Data for crystals of space group P2/m that contain sulfur: calculated band gap, formation energy and lattice parameter a

This table collects calculated band gap, formation energy and lattice parameter a for 8 crystals of space group P2/m that contain sulfur. The method throughout is r2SCAN+D3(BJ), and the program is VASP.

```
crystal   band gap (eV)  formation energy (eV/atom)  a (Å)
Sn2Se3S             1.1                     −0.4691  6.549
SiSeS               0.9                     −0.5415  5.833
In4Se3S3            0.5                     −0.7153  6.712
ZrSnS4              0.3                     −1.1580  5.896
GeSeS               0.2                     −0.2512  6.028
NbPtS4              0.0                     −0.7351  5.614
Hf3NbS8             0.0                     −1.7012  6.170
Zr3TaS8             0.0                     −1.6860  5.855
```

The 4 crystals that contain selenium have a mean band gap of 0.7 eV. For the others the mean is 0.1 eV. Broadly, the band gap follows the formation energy: a higher formation energy mostly goes with a larger band gap. GeSeS and SiSeS show an exception. The formation energy is higher for GeSeS (−0.2512 eV/atom, against −0.5415 eV/atom for SiSeS), yet the band gap of GeSeS is smaller: 0.2 eV against 0.9 eV.